Calculated volume per atom and density are given for 8 crystals of space group Fmm2 that contain nitrogen. The calculations were done with PET-OMat-S in UPET. Unlike the other columns, the mean atomic mass is taken from the formula. No calculation is needed for it.

```
crystal      volume per atom (Å³)  mean atomic mass (u)  density (g/cm³)
TaW7N8                     10.448                  98.7             15.7
GaIn3As2N2                 20.760                  74.0              5.9
Nb2CrWN4                   10.201                  59.7              9.7
Nb4C3N                     11.596                  52.7              7.5
Al3GaAs2N2                 16.317                  41.1              4.2
Y2Sc4GaInN8                12.463                  40.9              5.4
Al2Ga2AsN3                 13.662                  38.8              4.7
Na4P3C4N                   22.175                  20.6              1.5
```

When the crystals are compared, a larger volume per atom is usually matched by a lower density. One exception is GaIn3As2N2 compared with Al2Ga2AsN3: GaIn3As2N2 has the larger volume per atom of the two (20.760 Å³ against 13.662 Å³), yet its density is higher (5.9 g/cm³ against 4.7 g/cm³). The higher density of GaIn3As2N2 is explained by atomic mass alone. Its atoms have a mean mass of 74.0 u, while those of Al2Ga2AsN3 have 38.8 u. This outweighs the larger volume per atom of GaIn3As2N2, since density is mean atomic mass over volume per atom. The volume per atom ranges from 10.201 Å³ for Nb2CrWN4 to 22.175 Å³ for Na4P3C4N.